This table holds calculated values of the elastic constant C12, longitudinal speed of sound and formation energy for 9 crystals that contain nitrogen, obtained with LDA in the unnamed plane-wave code.

\begin{tabular}{lrrr}
\hline
crystal & C12 (GPa) & longitudinal speed of sound (km/s) & formation energy (eV/atom) \\
\hline
TaN (P-62m) & 237.62 & 6.47 & -1.5443 \\
Ta2VN3 (R32) & 235.58 & 7.47 & -1.5304 \\
HfTiN2 (P4/mmm) & 232.67 & 7.35 & -2.0908 \\
ZrTiN2 (P4/mmm) & 223.11 & 8.96 & -2.0647 \\
HfWN2 (P-6m2) & 203.68 & 6.40 & -1.2703 \\
TiInN2 (P4/mmm) & 144.26 & 7.24 & -0.7310 \\
Al4PN3 (P-43m) & 126.87 & 9.54 & -1.1345 \\
Ga4PN3 (P-43m) & 120.55 & 6.93 & -0.4615 \\
In4SbN3 (P-43m) & 89.21 & 4.46 & 0.1971 \\
\hline
\end{tabular}

TaN has the highest elastic constant C12 in the table, 237.62 GPa, and In4SbN3 has the lowest, 89.21 GPa. The elastic constant C12 and the formation energy largely run against each other: a higher elastic constant C12 usually comes with a lower formation energy. An exception is TaN: its elastic constant C12 of 237.62 GPa is higher than that of HfTiN2 (232.67 GPa), while its formation energy of -1.5443 eV/atom is higher than that of HfTiN2 (-2.0908 eV/atom). Ta2VN3 and ZrTiN2 form a further exception: Ta2VN3 has the higher elastic constant C12 (235.58 GPa against 223.11 GPa), yet its formation energy of -1.5304 eV/atom is higher than the -2.0647 eV/atom of ZrTiN2.